**How films with (110) faces that contain arsenic compare in surface energy and mean nearest-neighbour distance**

Here we compare 10 films with (110) faces that contain arsenic by their surface energy and mean nearest-neighbour distance. Every value comes from an r2SCAN calculation in VASP.

```
crystal       crystal structure    film  surface energy (J/m²)  mean nearest-neighbour distance (Å)
ScAsO4(110)            I4_1/amd   7.1 Å                   0.98                                1.771
BSi2As(110)               I-42d   9.0 Å                   1.69                                2.055
MgSiAs2(110)              I-42d  10.5 Å                   0.75                                2.387
GaAs(110)           zinc blende   4.0 Å                   0.57                                2.390
AlAs(110)           zinc blende  12.1 Å                   0.86                                2.437
TiRhAs(110)        half-Heusler  10.3 Å                   1.84                                2.470
LiRh2As(110)            Heusler   4.1 Å                   1.15                                2.525
TaAs(110)                I4_1md   3.6 Å                   1.83                                2.555
LiMgAs(110)        half-Heusler   4.4 Å                   0.70                                2.572
CdSnAs2(110)              I-42d   6.5 Å                   0.59                                2.598
```

This set of crystals reveals no clear connection between the surface energy and the mean nearest-neighbour distance. Between GaAs(110), at 0.57 J/m², and TiRhAs(110), at 1.84 J/m², lie the surface energies of all the other crystals.